Calculated minimum direct gap and electron affinity for films with (100) faces that contain phosphorus

The minimum direct gap and electron affinity of 9 films with (100) faces that contain phosphorus were computed in Quantum ESPRESSO 7.5 at the PBEsol level and are listed here.

| crystal | crystal structure | film | minimum direct gap (eV) | electron affinity (eV) |
|---|---|---|---|---|
| AlGa4P5(100) | I-4m2 | 7.7 Å | 1.7 | 4.30 |
| Al2GaP3(100) | I-4m2 | 7.7 Å | 1.7 | 4.42 |
| AlIn2P3(100) | Imm2 | 8.1 Å | 1.5 | 4.09 |
| Al3As2P(100) | I-4m2 | 7.9 Å | 1.5 | 4.39 |
| Al2InAsP2(100) | Imm2 | 8.0 Å | 1.5 | 4.21 |
| Al2Ga2AsP2Cl3(100) | – | 10 Å, As at the surface | 1.5 | 4.06 |
| Ga2InAs2P(100) | Imm2 | 8.1 Å | 1.2 | 4.02 |
| AlGa2P2N(100) | Imm2 | 3.6 Å | 1.1 | 4.13 |
| Ca2ZrGeB2P2(100) | – | 8 Å, Zr at the surface | 0.3 | 3.03 |

Crystals with a larger minimum direct gap mostly have a larger electron affinity as well. Compare Al2Ga2AsP2Cl3(100) with AlGa2P2N(100): the minimum direct gap is 1.5 eV against 1.1 eV, while the electron affinity is 4.06 eV against 4.13 eV, so Al2Ga2AsP2Cl3(100) has the smaller electron affinity despite the larger minimum direct gap. Al2GaP3(100) has the largest electron affinity, 4.42 eV, while Ca2ZrGeB2P2(100) has the smallest, 3.03 eV.